### Data on longitudinal speed of sound, basal-plane phonon-limited hole mobility at 300 K and basal-plane lattice thermal conductivity at 300 K for crystals of space group P-4m2

Listed below are 10 crystals of space group P-4m2 with their longitudinal speed of sound, basal-plane phonon-limited hole mobility at 300 K and basal-plane lattice thermal conductivity at 300 K, as obtained from PBEsol calculations in Quantum ESPRESSO. For the mobility, the bands were fitted to HSE06 in VASP, and the electron–phonon couplings come from a GGA in Quantum ESPRESSO.

| crystal | longitudinal speed of sound (km/s) | basal-plane phonon-limited hole mobility at 300 K (cm²/(V s)) | basal-plane lattice thermal conductivity at 300 K (W/(m K)) |
|---|---|---|---|
| Cd2TeS | 3.581 | 142.08 | 5 |
| GaBP2 | 7.735 | 589.20 | 88 |
| Mg2TeS | 4.506 | 54.38 | 11 |
| CdZnS2 | 4.709 | 46.13 | 15 |
| AlBP2 | 9.036 | 406.40 | 97 |
| YGaN2 | 5.817 | 28.87 | 26 |
| GaAlP2 | 6.834 | 137.19 | 49 |
| AlInAs2 | 4.724 | 376.98 | 22 |
| AlInP2 | 5.848 | 184.75 | 39 |
| AlBAs2 | 6.412 | 872.34 | 86 |

Where the basal-plane lattice thermal conductivity at 300 K is higher, the longitudinal speed of sound is mostly higher as well. Against the trend, AlBAs2, although its basal-plane lattice thermal conductivity at 300 K (86 W/(m K)) is higher than that of GaAlP2 (49 W/(m K)), has a longitudinal speed of sound of 6.412 km/s, which is lower than the 6.834 km/s of GaAlP2. Across the table, the longitudinal speed of sound ranges from 3.581 km/s for Cd2TeS to 9.036 km/s for AlBP2.